This report covers 14 crystals that contain hafnium. Their formation energy and density of states near the Fermi level were obtained from r2SCAN calculations carried out in GPAW and are given in the following table. The mean atomic mass is included for reference. It is obtained from the formula and does not depend on the calculations. Calculations of this type do not indicate whether each of these crystals can be synthesised. Some are known only on paper.

```json
[
  {"crystal": "HfW (CsCl type)", "formation energy (eV/atom)": 0.2425, "mean atomic mass (u)": 181.2, "DOS within 0.2 eV of the Fermi level (states/eV per atom)": 1.526},
  {"crystal": "Hf2Ni (I4/mcm)", "formation energy (eV/atom)": -0.3243, "mean atomic mass (u)": 138.6, "DOS within 0.2 eV of the Fermi level (states/eV per atom)": 0.806},
  {"crystal": "HfTaSi2 (P4/mmm)", "formation energy (eV/atom)": -0.3170, "mean atomic mass (u)": 103.9, "DOS within 0.2 eV of the Fermi level (states/eV per atom)": 0.478},
  {"crystal": "HfTaC2 (P4/mmm)", "formation energy (eV/atom)": -0.9506, "mean atomic mass (u)": 95.9, "DOS within 0.2 eV of the Fermi level (states/eV per atom)": 0.252},
  {"crystal": "Hf4NbC3N2 (Imm2)", "formation energy (eV/atom)": -1.3943, "mean atomic mass (u)": 87.1, "DOS within 0.2 eV of the Fermi level (states/eV per atom)": 0.247},
  {"crystal": "ZrHf3N4 (Pm-3m)", "formation energy (eV/atom)": -1.9037, "mean atomic mass (u)": 85.3, "DOS within 0.2 eV of the Fermi level (states/eV per atom)": 0.303},
  {"crystal": "Zr2HfWSi4 (Pm)", "formation energy (eV/atom)": -0.6452, "mean atomic mass (u)": 82.1, "DOS within 0.2 eV of the Fermi level (states/eV per atom)": 0.433},
  {"crystal": "HfTi2WSi4 (Pm)", "formation energy (eV/atom)": -0.5797, "mean atomic mass (u)": 71.3, "DOS within 0.2 eV of the Fermi level (states/eV per atom)": 0.478},
  {"crystal": "HfMo2CN2 (P3m1)", "formation energy (eV/atom)": -0.6030, "mean atomic mass (u)": 68.4, "DOS within 0.2 eV of the Fermi level (states/eV per atom)": 0.493},
  {"crystal": "HfC2 (P6/mmm)", "formation energy (eV/atom)": 0.7649, "mean atomic mass (u)": 67.5, "DOS within 0.2 eV of the Fermi level (states/eV per atom)": 0.260},
  {"crystal": "HfNb3Al2C2 (P3m1)", "formation energy (eV/atom)": -0.6783, "mean atomic mass (u)": 66.9, "DOS within 0.2 eV of the Fermi level (states/eV per atom)": 0.350},
  {"crystal": "HfTi2NbSi4 (Pmmm)", "formation energy (eV/atom)": -0.4506, "mean atomic mass (u)": 59.9, "DOS within 0.2 eV of the Fermi level (states/eV per atom)": 0.520},
  {"crystal": "BaSrHfNbO6 (F-43m)", "formation energy (eV/atom)": -3.3255, "mean atomic mass (u)": 59.2, "DOS within 0.2 eV of the Fermi level (states/eV per atom)": 0.225},
  {"crystal": "HfTi2N3 (P-3m1)", "formation energy (eV/atom)": -1.8871, "mean atomic mass (u)": 52.7, "DOS within 0.2 eV of the Fermi level (states/eV per atom)": 0.350}
]
```

The table shows a tendency for formation energy and density of states near the Fermi level to increase together, though not without exceptions. This does not hold for HfC2 and HfMo2CN2. The formation energy is 0.7649 eV/atom for HfC2 and -0.6030 eV/atom for HfMo2CN2, while the density of states near the Fermi level is 0.260 states/eV per atom and 0.493 states/eV per atom, so the density of states near the Fermi level of HfC2 is lower. The values of formation energy are bounded by those of HfC2 and BaSrHfNbO6, at 0.7649 eV/atom and -3.3255 eV/atom respectively.